### A table of crystals of space group Cmcm that contain oxygen and their effective electron mass, minimum direct gap and mean nearest-neighbour distance

Below are calculated effective electron mass, minimum direct gap and mean nearest-neighbour distance for 15 crystals of space group Cmcm that contain oxygen. The calculations used PBEsol and ran in Quantum ESPRESSO.

```
crystal    electron mass (mₑ)  minimum direct gap (eV)  mean nearest-neighbour distance (Å)
LiClO4                    0.8                    6.079                                 1.55
SiO2                      0.6                    5.579                                 1.61
Li2SO4                    0.7                    6.549                                 1.63
RbClO4                    0.6                    5.712                                 1.70
Li2SeO4                   0.7                    3.860                                 1.75
Ag2SiO3                   0.7                    0.969                                 1.81
Li2TeO4                   0.5                    2.090                                 1.89
Al2SnO5                   0.4                    3.346                                 1.89
TaCuO3                    1.6                    1.280                                 1.90
MgHf2O5                   0.5                    4.863                                 2.02
Y3NbO7                    1.0                    2.985                                 2.08
BaCaTi2O6                 0.6                    1.930                                 2.09
CsLiO                     0.4                    1.665                                 2.13
NaICl2O2                  1.0                    2.905                                 2.14
KAgO2                     1.1                    1.440                                 2.16
```

As a rule, the minimum direct gap goes down as the mean nearest-neighbour distance goes up. It is a tendency, not a law. Not every crystal fits. NaICl2O2 has a larger mean nearest-neighbour distance than Ag2SiO3, 2.14 Å against 1.81 Å. Yet its minimum direct gap is larger, 2.905 eV against 0.969 eV. The minimum direct gap ranges from 0.969 eV for Ag2SiO3 up to 6.549 eV for Li2SO4. On average, the minimum direct gap is 4.899 eV for the 3 crystals that contain chlorine, and 3.046 eV for the others.